### Fluorine interstitials: maximum gap near the Fermi level and maximum atomic spin moment

Below are 9 fluorine interstitials. For each, the maximum gap near the Fermi level and maximum atomic spin moment are given. The values come from HSE06@PBE calculations in GPAW. Structures: relaxed first with PBEsol, a separate method.

```
crystal    crystal structure                                                                       defect  max. gap near the Fermi level (eV)  max. spin moment of an atom (μB)
SnO2                P4_2/mnm                                             F interstitial, cell of 25 atoms                               1.842                             0.280
MgF2                P4_2/mnm    F interstitial, −2.4% biaxial strain in the (001) plane, cell of 25 atoms                               5.845                             0.353
Si3GeO8                   C2                                             F interstitial, cell of 25 atoms                               5.508                             0.212
Mg2SiGeO6                 Cm                                             F interstitial, cell of 31 atoms                               3.810                             0.191
GeSn3O8                 Pmmm                                             F interstitial, cell of 25 atoms                               2.808                             0.420
BaPbF6                  R-3m   F interstitial, +1.6% biaxial strain in the (0001) plane, cell of 25 atoms                               4.308                             0.292
LiAlO2                  R-3m  F interstitial, −0.75% biaxial strain in the (0001) plane, cell of 29 atoms                               4.878                             0.320
SiO2                P4_2/mnm                                             F interstitial, cell of 25 atoms                               3.901                             0.381
Hf2SiGeO8                I-4                                             F interstitial, cell of 25 atoms                               4.492                             0.252
```

The maximum gap near the Fermi level does not predict the maximum atomic spin moment here. No clear tendency is visible. The largest maximum gap near the Fermi level belongs to the F interstitial in MgF2, at 5.845 eV. The smallest maximum gap near the Fermi level belongs to the F interstitial in SnO2, at 1.842 eV.